In this example we consider 10 films that contain strontium. For each of them the electron affinity, band gap, mean nearest-neighbour distance and ionisation energy were calculated at the r2SCAN+rVV10 level using the unnamed plane-wave code, and the results are collected in the following table.

\begin{tabular}{lrrrrrr}
\hline
crystal & crystal structure & film & electron affinity (eV) & band gap (eV) & mean nearest-neighbour distance (Å) & ionisation energy (eV) \\
\hline
Sr3SiO(100) & Pnma & 14.1 Å & 1.72 & 0.19 & 2.637 & 1.9 \\
BaSrCa2Sb2O(100) & I4mm & 9.6 Å & 2.20 & 0.41 & 2.735 & 2.6 \\
Sr2FeO3(010) & Immm & 7.6 Å & 1.74 & 0.45 & 2.120 & 2.2 \\
Sr2Ca2BiSbO(100) & I4mm & 4.8 Å & 2.43 & 0.68 & 2.698 & 3.1 \\
SrCaCu2P2(11-20) & P-3m1 & 4.0 Å & 2.51 & 1.01 & 2.420 & 3.5 \\
SrW2O6(010) & C2/m & 17.6 Å & 4.62 & 1.64 & 1.939 & 6.3 \\
SrNiO3(10-10) & P6\_3mc & 9.3 Å & 2.84 & 1.66 & 1.998 & 4.5 \\
SrAlGaSe4(101) & P4/nbm & 4.8 Å & 3.04 & 2.76 & 2.483 & 5.8 \\
SrTa2O6(11-20) & P-31m & 10.6 Å & 3.34 & 4.68 & 1.972 & 8.0 \\
SrGeF6(001) & Fm-3m & 12.6 Å & 2.37 & 6.83 & 1.864 & 9.2 \\
\hline
\end{tabular}

When we compare ionisation energy and band gap, we find that the two tend to rise together: a higher ionisation energy mostly goes with a larger band gap. The tendency does not hold for every pair. Compare BaSrCa2Sb2O(100) and Sr2FeO3(010): BaSrCa2Sb2O(100) has the higher ionisation energy (2.6 eV against 2.2 eV), while its band gap is smaller (0.41 eV against 0.45 eV). Averaged over the 7 crystals that contain oxygen, the band gap comes to 1.39 eV, compared with 3.53 eV for the others.